## Density of states near the Fermi level, net spin moment per atom and degree of spin polarisation near the Fermi level across crystals of two elements

For 9 crystals of two elements, we calculated the density of states near the Fermi level, net spin moment per atom and degree of spin polarisation near the Fermi level with LDA (VWN) in FLEUR, and the results are gathered in the table below. The crystal structures were not relaxed with the same method. That step had already been done with PBEsol.

```
crystal,structure,DOS within 0.2 eV of the Fermi level (states/eV per atom),net moment per atom (μB),degree of spin polarisation (%)
MnZn3,Cu3Au type,0.56,0.533,2.28
MnB,Pnma,0.73,0.817,27.90
CoSi,P4/mmm,0.77,0.141,5.53
Fe4N,Pm-3m,1.11,1.444,20.31
Mn3Si,Fm-3m,1.15,0.302,59.21
Co2Ir,CdI2 type,1.37,1.055,16.60
Co5Ir,C2/m,1.48,1.204,24.19
FePt,CsCl type,1.51,1.688,82.27
CoNi,CsCl type,1.83,1.113,78.67
```

There is a general tendency for the degree of spin polarisation near the Fermi level to be higher in crystals whose density of states near the Fermi level is higher. Not every pair follows this. Although Co2Ir has a higher density of states near the Fermi level than MnB (1.37 states/eV per atom against 0.73 states/eV per atom), its degree of spin polarisation near the Fermi level is lower (16.60 % against 27.90 %). The mean density of states near the Fermi level is 0.81 states/eV per atom among the 3 crystals that contain manganese and 1.34 states/eV per atom among the rest.